**The band gap and ionisation energy of films that contain tellurium**

The table below listed the band gap and ionisation energy of 9 films that contain tellurium, all calculated with rSCAN in GPAW. We took the crystal structures as previously relaxed with PBEsol.

| crystal | crystal structure | film | band gap (eV) | ionisation energy (eV) |
|---|---|---|---|---|
| ZnHgTeSe(11-20) | P3m1 | 4.3 Å | 2.303 | 5.88 |
| Zn3Te2S(11-20) | P3m1 | 8.3 Å | 2.293 | 5.69 |
| GaInTeS(100) | Pmn2_1 | 8.2 Å | 0.634 | 5.64 |
| CdTe(110) | zinc blende | 11.4 Å | 1.720 | 5.54 |
| InCuTeS(11-20) | R3m | 4.2 Å | 1.351 | 5.26 |
| GeTe(11-20) | R3m | 10.4 Å | 0.638 | 4.88 |
| Zn5Si5Te2C5S3(11-20) | – | 8 Å, Te at the surface | 0.811 | 4.70 |
| Na2Te(111) | antifluorite | 8.4 Å | 2.666 | 4.39 |
| BaLiTeF(100) | P4/nmm | 6.7 Å | 1.990 | 4.06 |

We found no clear connection between ionisation energy and band gap among these crystals.